We calculated the mean nearest-neighbour distance, density and band gap of 11 crystals that contain oxygen with r2SCAN+rVV10, using the unnamed plane-wave code. The results are listed below.

| crystal | structure | mean nearest-neighbour distance (Å) | density (g/cm³) | band gap (eV) |
|---|---|---|---|---|
| Yb3SnO | Pm-3m | 2.561 | 10.26 | 0.0 |
| CdGePb2O4 | I4mm | 2.193 | 7.89 | 0.7 |
| SrNb2PbO6 | Fm-3m | 2.186 | 7.27 | 0.0 |
| ZnPb3O4 | I4mm | 2.115 | 8.33 | 2.0 |
| ZrTiPb2O6 | Pmm2 | 2.033 | 7.92 | 2.7 |
| K3NaTe2O8 | P-3m1 | 2.026 | 3.69 | 3.3 |
| Mg3AlGaO6 | R3m | 1.932 | 3.74 | 3.8 |
| Li2BiAsO6 | R3 | 1.910 | 6.11 | 2.2 |
| ZrSi3O8 | Cmmm | 1.808 | 4.68 | 3.5 |
| HfSiO4 | I4_1md | 1.801 | 7.40 | 3.9 |
| SiGeO4 | I4_1md | 1.782 | 5.37 | 4.1 |

The band gap and the mean nearest-neighbour distance tend to move in opposite directions: a larger band gap usually comes with a smaller mean nearest-neighbour distance. K3NaTe2O8 and Li2BiAsO6 go against this tendency. K3NaTe2O8 has the larger band gap (3.3 eV against 2.2 eV), yet its mean nearest-neighbour distance is larger: 2.026 Å against 1.910 Å. Averaged over the 3 crystals that contain silicon, the band gap is 3.8 eV. For the rest it is 1.8 eV.